For 8 films with (110) faces, the work function, surface energy and mean nearest-neighbour distance were calculated with revPBE, using SIESTA, and the results are collected in the table.

| crystal | crystal structure | film | work function (eV) | surface energy (J/m²) | mean nearest-neighbour distance (Å) |
|---|---|---|---|---|---|
| TiN(110) | rock salt | 7.4 Å | 2.6 | 2.7 | 2.0383 |
| LaMgAlAu(110) | F-43m | 12.7 Å | 3.0 | 0.8 | 3.0104 |
| LiAg(110) | CsCl type | 6.7 Å | 3.3 | 0.6 | 2.7495 |
| TiZn2Ni2Au(110) | P4mm | 4.2 Å | 3.7 | 1.6 | 2.4925 |
| PdSn4(110) | Ccce | 8.6 Å | 3.9 | 0.5 | 2.7789 |
| W(110) | bcc | 9.0 Å | 4.5 | 3.3 | 2.7087 |
| AlNi(110) | CsCl type | 8.2 Å | 4.5 | 1.7 | 2.4735 |
| BP(110) | zinc blende | 4.8 Å | 5.8 | 1.9 | 1.9529 |

The surface energy and the mean nearest-neighbour distance move mostly in opposite directions: a higher surface energy usually goes with a smaller mean nearest-neighbour distance. The surface energy of W(110) is higher than that of AlNi(110), 3.3 J/m² compared with 1.7 J/m², and still its mean nearest-neighbour distance is larger: 2.7087 Å for W(110), 2.4735 Å for AlNi(110). The surface energy spans from 0.5 J/m² for PdSn4(110) to 3.3 J/m² for W(110).